### Crystals that contain strontium: shear modulus, elastic constant C11 and bulk modulus

This page collects 8 crystals that contain strontium together with their shear modulus, elastic constant C11 and bulk modulus, which we calculated with PET-OMat-S using UPET 0.3.1. The mean atomic mass is not a result of the calculations but follows directly from the chemical formula.

| crystal | structure | shear modulus (GPa) | C11 (GPa) | mean atomic mass (u) | bulk modulus (GPa) |
|---|---|---|---|---|---|
| SrLi2Si2 | I4/mmm | 30 | 64.3 | 31.5 | 34.1 |
| BaSrSi | half-Heusler | 12 | 54.0 | 84.3 | 23.4 |
| Sr2TaGaO6 | Fm-3m | 87 | 261.4 | 52.2 | 161.1 |
| SrSi2Sn2 | P-3m1 | 21 | 73.0 | 76.2 | 42.1 |
| SrHfO3 | cubic perovskite | 98 | 335.9 | 62.8 | 162.1 |
| SrMnBiAs | I4/mmm | 21 | 57.5 | 106.6 | 16.1 |
| SrCaLi2H6 | P4/mmm | 49 | 110.3 | 14.8 | 43.8 |
| Cs5Sr2Bi3 | I4/mmm | 7 | 21.9 | 146.7 | 12.2 |

Looking at the elastic constant C11, the values span from 21.9 GPa for Cs5Sr2Bi3 to 335.9 GPa for SrHfO3. There is a general tendency for the bulk modulus to be higher in crystals whose elastic constant C11 is higher, with some exceptions. One exception to this is SrMnBiAs, which has a higher elastic constant C11 than BaSrSi (57.5 GPa against 54.0 GPa), yet its bulk modulus of 16.1 GPa is lower than the 23.4 GPa of BaSrSi.